For 8 crystals that contain platinum, we report the mean nearest-neighbour distance, maximum atomic spin moment and degree of spin polarisation near the Fermi level as obtained from calculations with rev-vdW-DF2, run in VASP. The mean atomic mass is included for reference and comes from the formula, not from the calculations.

<table>
<tr><th>crystal</th><th>structure</th><th>mean nearest-neighbour distance (Å)</th><th>mean atomic mass (u)</th><th>max. spin moment of an atom (μB)</th><th>degree of spin polarisation (%)</th></tr>
<tr><td>VPtSe2S2</td><td>P3m1</td><td>2.44</td><td>78.0</td><td>1.25</td><td>71.40</td></tr>
<tr><td>ZrPtMoSe6</td><td>R3</td><td>2.58</td><td>95.1</td><td>1.45</td><td>66.01</td></tr>
<tr><td>Ni2Pt</td><td>I4/mmm</td><td>2.51</td><td>104.2</td><td>0.67</td><td>65.35</td></tr>
<tr><td>ZrVPtSe6</td><td>P3m1</td><td>2.58</td><td>90.1</td><td>1.37</td><td>63.19</td></tr>
<tr><td>TiPtTe2Se2</td><td>P-3m1</td><td>2.65</td><td>109.3</td><td>0.27</td><td>43.13</td></tr>
<tr><td>MnPtSn</td><td>P4_2/mmc</td><td>2.70</td><td>122.9</td><td>3.90</td><td>21.55</td></tr>
<tr><td>MnPtSb</td><td>P4_2/mmc</td><td>2.71</td><td>123.9</td><td>3.95</td><td>15.14</td></tr>
<tr><td>MnPtGe</td><td>P4_2/mmc</td><td>2.58</td><td>107.5</td><td>3.74</td><td>12.47</td></tr>
</table>

The mean atomic masses and mean nearest-neighbour distances in the table broadly rise together, so that a crystal with a higher mean atomic mass usually also has a larger mean nearest-neighbour distance. Set against ZrVPtSe6, Ni2Pt breaks the pattern: with 104.2 u its mean atomic mass is higher than the 90.1 u of ZrVPtSe6, but with 2.51 Å its mean nearest-neighbour distance is smaller than the 2.58 Å of ZrVPtSe6. Among the crystals listed, the largest mean nearest-neighbour distance belongs to MnPtSb (2.71 Å) and the smallest mean nearest-neighbour distance to VPtSe2S2 (2.44 Å).